For 9 selenium vacancies, we calculated the defect formation energy and maximum gap near the Fermi level with r2SCAN+D3(BJ), running VASP 6.6.1. Here is what came out.

```
crystal     crystal structure                                       defect  defect formation energy (eV)  max. gap near the Fermi level (eV)
Bi2SeO5                  Aem2                 Se vacancy, cell of 31 atoms                           6.5                                 1.6
PtSnSe2S2                P3m1  Se vacancy (next to 3 Sn), cell of 23 atoms                           1.5                                 1.0
As2Se3                   C2/m   Se vacancy (site 1 of 3), cell of 29 atoms                           1.2                                 0.9
AlGa7Se5S3               P3m1   Se vacancy (site 1 of 5), cell of 47 atoms                           3.6                                 0.9
W2Se3S                   P3m1   Se vacancy (site 1 of 3), cell of 23 atoms                           3.1                                 0.7
BiSbTe2Se                 R3m   Se vacancy (6-fold site), cell of 29 atoms                           2.3                                 0.6
Se                     P3_221                 Se vacancy, cell of 26 atoms                           1.4                                 0.4
Zr2TiSe4S2               P3m1   Se vacancy (site 1 of 4), cell of 35 atoms                           3.7                                 0.4
Ga2TeSe                P6_3mc                 Se vacancy, cell of 31 atoms                           3.5                                 0.3
```

Put side by side, the defect formation energy and maximum gap near the Fermi level values show no clear pattern. The maximum gap near the Fermi level ranges from 0.3 eV for the Se vacancy in Ga2TeSe up to 1.6 eV for the Se vacancy in Bi2SeO5. The defects are neutral, and their energies are for atoms exchanged with the pure elements.